Here we give calculated band gap, volume per atom and density for 9 crystals with the zinc-blende structure that contain oxygen. All values come from PBE runs in the unnamed code.

```
crystal  band gap (eV)  volume per atom (Å³)  density (g/cm³)
IrO                0.0                  13.6             12.7
OsO                0.2                  12.5             13.7
CuO                0.0                  11.6              5.7
SrO                2.5                  22.1              3.9
CaO                3.3                  18.0              2.6
NiO                0.0                  11.3              5.5
MnO                0.0                  13.8              4.3
ZnO                0.6                  12.3              5.5
MgO                3.5                  12.3              2.7
```

As the density rises, the band gap mostly drops, though not in every case. Despite a density of 13.7 g/cm³, higher than the 5.5 g/cm³ of NiO, OsO has a band gap of 0.2 eV, which is larger than the 0.0 eV of NiO. In the series MgO 3.5 eV, CaO 3.3 eV, SrO 2.5 eV, each step down the group brings a drop in band gap.